This table gives calculated values of the formation energies for 12 crystals of three elements, obtained with PBE in CP2K. Unlike the calculated properties, the mean atomic mass requires nothing beyond the formula.

| crystal | formation energy (eV/atom) | mean atomic mass (u) |
|---|---|---|
| La2Al3Ru (R-3m) | −0.430 | 77 |
| AlGa5In2 (Fmmm) | 0.061 | 76 |
| ZrHfS4 (P4/mmm) | −1.324 | 66 |
| Mg2CdAs2 (P-4m2) | −0.351 | 62 |
| Re2WO9 (P4/mmm) | −1.888 | 58 |
| HfSiC2 (R3m) | −0.089 | 58 |
| HfNbO4 (Pc) | −2.957 | 56 |
| Ni2SiGe (P4/mmm) | −0.186 | 55 |
| Ti2Si3Ge (C2) | −0.491 | 42 |
| Zr3GeO8 (I4/mmm) | −2.691 | 40 |
| AlTlH4 (I4/mcm) | 0.126 | 39 |
| Al2RuB6 (R-3m) | −0.027 | 24 |

The formation energy is highest for AlTlH4 (0.126 eV/atom) and lowest for HfNbO4 (−2.957 eV/atom). Sorted by mean atomic mass, the crystals show no systematic order in formation energy.